Formation energy, lattice parameter a and lattice parameter b for crystals of space group I2_12_12_1

The table lists 10 crystals of space group I2_12_12_1. For each, it gives the formation energy, lattice parameter a and lattice parameter b. The values were calculated with SevenNet-l3i5 in SevenNet.

```
crystal,formation energy (eV/atom),a (Å),b (Å)
ZnGeSeC,0.2043,5.0387,5.1504
LaGeNO2,-1.8147,5.5498,5.5995
LaTiNO2,-2.7282,5.6495,5.6554
LiGaSeS,-0.9694,5.6818,5.8264
AlInAsP,-0.4121,5.8403,5.8538
GaInAsP,-0.3063,5.8490,5.8448
LaHfNO2,-2.8771,5.8730,5.8918
LaZrNO2,-2.7408,5.9179,5.9458
ZnSnSbP,-0.1297,5.9622,6.0404
GaInSbAs,-0.2008,6.1927,6.1970
```

We saw a tendency in the table. Where the lattice parameter a was larger, the lattice parameter b was mostly larger too. Compare GaInAsP with AlInAsP. The lattice parameter a of GaInAsP was 5.8490 Å, that of AlInAsP was 5.8403 Å. The lattice parameter b came to 5.8448 Å and 5.8538 Å. So the lattice parameter b of GaInAsP was smaller, against the tendency. The lattice parameter a was largest for GaInSbAs (6.1927 Å) and smallest for ZnGeSeC (5.0387 Å). Among the crystals that contain indium, 3 in all, the lattice parameter a averaged 5.9607 Å. The remaining crystals averaged 5.6676 Å. Consider LaTiNO2 5.6495 Å, LaZrNO2 5.9179 Å, LaHfNO2 5.8730 Å. Only one element changed, moving down a group. The lattice parameter a rose at some steps and fell at others.